Calculated band gaps for crystals that contain lead

For 16 crystals that contain lead, the band gaps given here come from PBEsol calculations run in GPAW 26.7.0. Before these calculations, all structures had been relaxed with r2SCAN. The mean atomic mass needs no calculation of the crystal and is derived from the formula alone.

| crystal | structure | mean atomic mass (u) | band gap (eV) |
|---|---|---|---|
| NaLaHfPbO6 | F-43m | 64 | 2.76 |
| MgPb2TeO6 | Fm-3m | 66 | 2.30 |
| Ca3PbSe4 | Pmmm | 80 | 1.87 |
| CdPbSe2 | P3m1 | 119 | 0.92 |
| PbP2H5CI3 | Amm2 | 56 | 0.71 |
| Cu2PbO2 | C2/c | 73 | 0.57 |
| PbSnS2 | Amm2 | 98 | 0.52 |
| ZnCdPb10Te12 | C2/m | 158 | 0.29 |
| ZnCd3PbTe4Se | C222 | 120 | 0.19 |
| SnPb | R-3m | 163 | 0.00 |
| HgRhPb4 | I422 | 189 | 0.00 |
| SnPbTeS | P4/mmm | 121 | 0.00 |
| Si2Ge4SnPb | I-4 | 84 | 0.00 |
| MgPbSeS | P4/mmm | 86 | 0.00 |
| PbS | P4_2/mmc | 120 | 0.00 |
| SnPb3C2 | P-3m1 | 127 | 0.00 |

For the 3 crystals that contain oxygen, the mean band gap comes to 1.88 eV, while the other crystals give 0.35 eV. A higher mean atomic mass generally goes with a smaller band gap across these crystals. Compare ZnCdPb10Te12 with Si2Ge4SnPb: the mean atomic mass is 158 u against 84 u, while the band gap is 0.29 eV against 0.00 eV, so the band gap of ZnCdPb10Te12 is larger despite its higher mean atomic mass.